## Crystals of space group C2/m: density of states near the Fermi level, maximum atomic spin moment and degree of spin polarisation near the Fermi level from calculation

This table reports the density of states near the Fermi level, maximum atomic spin moment and degree of spin polarisation near the Fermi level of 10 crystals of space group C2/m, calculated with LAK using VASP 6.6.1. Before these calculations, the structures had been relaxed with PBE. Mean atomic masses were obtained from the formulas and are not outputs of the calculations.

| crystal | DOS within 0.2 eV of the Fermi level (states/eV per atom) | mean atomic mass (u) | max. spin moment of an atom (μB) | degree of spin polarisation (%) |
|---|---|---|---|---|
| HfRuPb2O6 | 0.267 | 79.0 | 1.4 | 100.00 |
| Cr3Se4 | 0.244 | 67.4 | 3.6 | 100.00 |
| Sr2HfRuO6 | 0.282 | 55.1 | 1.4 | 100.00 |
| HfRuSn2O6 | 0.165 | 61.3 | 1.4 | 99.27 |
| Cr3Te4 | 0.269 | 95.2 | 3.6 | 98.53 |
| Cr3S4 | 0.186 | 40.6 | 3.5 | 86.43 |
| Fe4Co2NiPt | 0.843 | 74.4 | 3.1 | 70.04 |
| FeNi | 0.691 | 57.3 | 3.0 | 62.38 |
| Fe4NiPtIr2 | 0.826 | 107.7 | 3.2 | 47.12 |
| Fe2CoNi4Pd | 0.394 | 64.0 | 3.3 | 35.49 |

No clear relation between the maximum atomic spin moment and the degree of spin polarisation near the Fermi level is apparent in this table. On average, crystals that contain oxygen (3 of them) show a maximum atomic spin moment of 1.4 μB, and the others one of 3.3 μB.